## Densities of states near the Fermi level for a set of crystals that contain oxygen

For 11 crystals that contain oxygen we calculated the densities of states near the Fermi level with LDA, running GPAW, and the results are summarised below. All structures were relaxed with PBE+D3(BJ) before these calculations. Unlike the other columns, the mean atomic mass comes straight from the formula rather than from the calculations.

```
crystal    structure  DOS within 0.2 eV of the Fermi level (states/eV per atom)  mean atomic mass (u)
SnO           P4/nmm                                                       0.03                    67
Al2SnPbO6      P-3m1                                                       0.11                    48
Al2GePbO6      P-3m1                                                       0.11                    43
AgPO2           P4mm                                                       0.12                    43
AlAgSeO         Pmm2                                                       0.13                    57
ZnCuSn2O4       P4mm                                                       0.23                    54
CoAg2GeO4      P-3m1                                                       0.31                    51
Au2Hg2O5       P-3m1                                                       0.44                    97
InAuO2          P4mm                                                       0.61                    86
ScTaTe2O2       P3m1                                                       0.67                    86
TaBiSe2O2       P3m1                                                       0.75                    97
```

- The highest density of states near the Fermi level belongs to TaBiSe2O2 (0.75 states/eV per atom), the lowest density of states near the Fermi level to SnO (0.03 states/eV per atom).
- In most cases a crystal with a higher mean atomic mass also has a higher density of states near the Fermi level.
- The tendency does not hold for SnO against AgPO2: the mean atomic mass is higher for SnO (67 u against 43 u), whereas its density of states near the Fermi level is lower (0.03 states/eV per atom against 0.12 states/eV per atom).
- Of the crystals listed, 3 contain aluminium. Their mean density of states near the Fermi level is 0.12 states/eV per atom, compared with 0.40 states/eV per atom for the rest.